We calculated the maximum atomic spin moment and density of states near the Fermi level of 6 crystals of four elements. The method was vdW-DF, and the program was SIESTA. The atomic positions and cell shapes were taken from a prior PBE relaxation. Unlike the other columns, the mean atomic mass is not computed. It is fixed by the composition.

```
crystal     structure  max. spin moment of an atom (μB)  mean atomic mass (u)  DOS within 0.2 eV of the Fermi level (states/eV per atom)
HfZnCu2O4       P-3m1                              0.00                    54                                                        0.6
Fe2CoNiB4          Pm                              0.89                    34                                                        0.5
HfCdCu2O4       P-3m1                              0.16                    60                                                        0.4
YScTi2O6         P3m1                              0.96                    33                                                        0.4
ZrHf2Cr2N5     I4/mmm                              2.75                    62                                                        0.4
Zr2CrCN2        P-3m1                              2.36                    46                                                        0.3
```

Density of states near the Fermi level and maximum atomic spin moment tend to move in opposite directions. Where the density of states near the Fermi level is higher, the maximum atomic spin moment is usually smaller. Compare Fe2CoNiB4 with HfCdCu2O4. The density of states near the Fermi level is 0.5 states/eV per atom for Fe2CoNiB4 and 0.4 states/eV per atom for HfCdCu2O4. The maximum atomic spin moment, however, is 0.89 μB for Fe2CoNiB4 and 0.16 μB for HfCdCu2O4, so that of Fe2CoNiB4 is larger. The mean maximum atomic spin moment is 0.37 μB for the 3 crystals that contain oxygen. It is 2.00 μB for all other crystals listed. Of all crystals listed, ZrHf2Cr2N5 has the largest maximum atomic spin moment (2.75 μB). HfZnCu2O4 has the smallest maximum atomic spin moment (0.00 μB). Calculations of this kind do not show whether all of these crystals can be made. Some of them exist only on paper.